This table collects density and density of states near the Fermi level for 9 crystals that contain tin, all obtained from MS2 calculations in VASP.

| crystal | structure | density (g/cm³) | DOS within 0.2 eV of the Fermi level (states/eV per atom) |
|---|---|---|---|
| Si4Ge4SnC | R3m | 4.3 | 0.1 |
| InCu6Sn | Fm-3m | 9.5 | 0.3 |
| InAg6Sn | Fm-3m | 10.2 | 0.3 |
| ScPt2Sn | Heusler | 13.2 | 0.5 |
| CdSnSe2 | P4/mmm | 6.6 | 0.2 |
| InPd6Sn | Fm-3m | 11.6 | 0.6 |
| Li2MgSn | Heusler | 3.6 | 0.2 |
| CoCuSn2 | P-3m1 | 8.7 | 0.6 |
| Mg3SnTe2Se2 | Pmmm | 5.0 | 0.1 |

Crystals with a higher density mostly have a higher density of states near the Fermi level as well. Compare InAg6Sn and CoCuSn2. The density is 10.2 g/cm³ for InAg6Sn and 8.7 g/cm³ for CoCuSn2, and the density of states near the Fermi level is 0.3 states/eV per atom for InAg6Sn and 0.6 states/eV per atom for CoCuSn2. The crystal with the higher density thus has the lower density of states near the Fermi level, against the tendency. Mg3SnTe2Se2 also runs against the tendency. Its density is higher than that of Li2MgSn (5.0 g/cm³ against 3.6 g/cm³), yet its density of states near the Fermi level is lower than that of Li2MgSn (0.1 states/eV per atom against 0.2 states/eV per atom). Of all entries, ScPt2Sn has the highest density (13.2 g/cm³). The lowest belongs to Li2MgSn (3.6 g/cm³).